## Net spin moment per atom, density of states near the Fermi level and degree of spin polarisation near the Fermi level for crystals of space group Pm-3m

Below you will find 10 crystals of space group Pm-3m, each with its net spin moment per atom, density of states near the Fermi level and degree of spin polarisation near the Fermi level. These numbers were calculated, not measured: the method is PW91, and the program is FLEUR MaX-R8.1. The crystal structures themselves come from an earlier relaxation with PBEsol, a separate method.

\begin{tabular}{lrrr}
\hline
crystal & net moment per atom (μB) & DOS within 0.2 eV of the Fermi level (states/eV per atom) & degree of spin polarisation (\%) \\
\hline
Mn3GaN & 0.6 & 0.7 & 28.7 \\
CdNi3O4 & 0.7 & 0.4 & 26.3 \\
Mn3ZnN & 0.8 & 0.8 & 17.9 \\
Mn3GaC & 0.8 & 0.7 & 39.6 \\
ZnFe3C & 0.8 & 0.7 & 68.3 \\
CdCo3O4 & 1.1 & 1.6 & 82.6 \\
Mn3ZnC & 1.1 & 1.0 & 28.8 \\
Cr3GaP & 1.2 & 0.8 & 27.3 \\
Co4N & 1.2 & 1.3 & 78.4 \\
Fe4N & 1.6 & 1.2 & 36.4 \\
\hline
\end{tabular}

As a general tendency, the net spin moment per atom is larger where the density of states near the Fermi level is higher. CdCo3O4 and Cr3GaP go against this. With 1.6 states/eV per atom, CdCo3O4 has the higher density of states near the Fermi level (for Cr3GaP it is 0.8 states/eV per atom), but the net spin moment per atom of CdCo3O4, 1.1 μB, is smaller than that of Cr3GaP, 1.2 μB.

The net spin moment per atom runs from 0.6 μB for Mn3GaN up to 1.6 μB for Fe4N. Averaged over the 4 crystals that contain manganese, the net spin moment per atom is 0.8 μB. Over all the others, it is 1.1 μB.